Density and volume per atom across crystals of space group I4/mmm

The table below lists density and volume per atom for 9 crystals of space group I4/mmm. These are calculated values, obtained with EAM using LAMMPS 22 Jul 2025. The mean atomic mass is listed for reference. It is fixed by the formula rather than computed.

| crystal | density (g/cm³) | volume per atom (Å³) | mean atomic mass (u) |
|---|---|---|---|
| Pd2Pt3 | 17.9 | 14.84 | 159.6 |
| Cu4Ag5 | 9.6 | 15.18 | 88.2 |
| FePdPt2 | 16.6 | 13.85 | 138.1 |
| MgPd2Pt5 | 16.6 | 15.20 | 151.6 |
| Fe4Co | 8.1 | 11.59 | 56.5 |
| W2Mo | 16.2 | 15.89 | 154.5 |
| Au2Pt | 19.9 | 16.40 | 196.3 |
| Ti2TaW5 | 15.1 | 16.46 | 149.5 |
| Al3Cu4 | 5.8 | 13.59 | 47.9 |

Ti2TaW5 has the largest volume per atom, at 16.46 Å³, while Fe4Co has the smallest, at 11.59 Å³. In most cases, a crystal whose volume per atom is larger also has a mean atomic mass that is higher.

The trend does not hold everywhere. Ti2TaW5 has a larger volume per atom than Pd2Pt3 (16.46 Å³ vs. 14.84 Å³), and still its mean atomic mass (149.5 u) is lower than that of Pd2Pt3 (159.6 u). Cu4Ag5 and MgPd2Pt5 almost match in volume per atom (15.18 Å³, 15.20 Å³), and still the mean atomic mass separates them clearly (88.2 u, 151.6 u).